Below are 6 crystals of space group R3 that contain germanium with their minimum optical phonon frequency and shear modulus. All values were calculated with r2SCAN using the unnamed code.

| crystal | min. optical phonon at Γ (cm⁻¹) | shear modulus (GPa) |
|---|---|---|
| Ir4SiGe3 | 89 | 66 |
| Si11Ge | 101 | 67 |
| MgZnGe2O6 | 138 | 89 |
| Co4SiGe3 | 156 | 95 |
| Ru4Si3Ge | 153 | 107 |
| Mg2SiGeO6 | 248 | 120 |

Of all entries, Mg2SiGeO6 has the highest minimum optical phonon frequency, at 248 cm⁻¹, and Ir4SiGe3 the lowest, at 89 cm⁻¹. Where the minimum optical phonon frequency is higher, the shear modulus is mostly higher too. An exception: Co4SiGe3, with minimum optical phonon frequency 156 cm⁻¹, has a shear modulus of 95 GPa, while Ru4Si3Ge, with minimum optical phonon frequency 153 cm⁻¹, has 107 GPa. So Co4SiGe3 has the higher minimum optical phonon frequency, but its shear modulus is lower.